## Computed mean nearest-neighbour distance and Fermi velocity of crystals that contain aluminium

The table lists the mean nearest-neighbour distance and Fermi velocity of 13 crystals that contain aluminium, calculated at the PBE level with CP2K 2026.2.

| crystal | structure | mean nearest-neighbour distance (Å) | mean Fermi velocity (×10⁵ m/s) |
|---|---|---|---|
| AlP | WC type | 2.565 | 11.459 |
| Al2Pd | antifluorite | 2.579 | 10.461 |
| Al2Pb | antifluorite | 3.004 | 9.045 |
| AlAg | P-3m1 | 2.783 | 8.994 |
| YAl3 | Cu3Au type | 3.015 | 7.773 |
| AlW | WC type | 2.766 | 6.243 |
| AlW3 | Fm-3m | 2.731 | 4.576 |
| Nb2AlC | R-3m | 2.372 | 4.144 |
| LuAlNiRe | F-43m | 2.747 | 3.914 |
| AlMo3 | Immm | 2.670 | 3.764 |
| AlWMoC | P3m1 | 2.327 | 3.326 |
| TiAl | CsCl type | 2.760 | 2.734 |
| TiAlCoPt | Pmmm | 2.625 | 2.601 |

The mean nearest-neighbour distance ranges from 2.327 Å for AlWMoC to 3.015 Å for YAl3. No consistent trend connects the mean nearest-neighbour distance with the Fermi velocity in the present data. The mean nearest-neighbour distance of AlAg (2.783 Å) is close to that of TiAl (2.760 Å), whereas their Fermi velocity values, 8.994 ×10⁵ m/s and 2.734 ×10⁵ m/s, are distinctly different.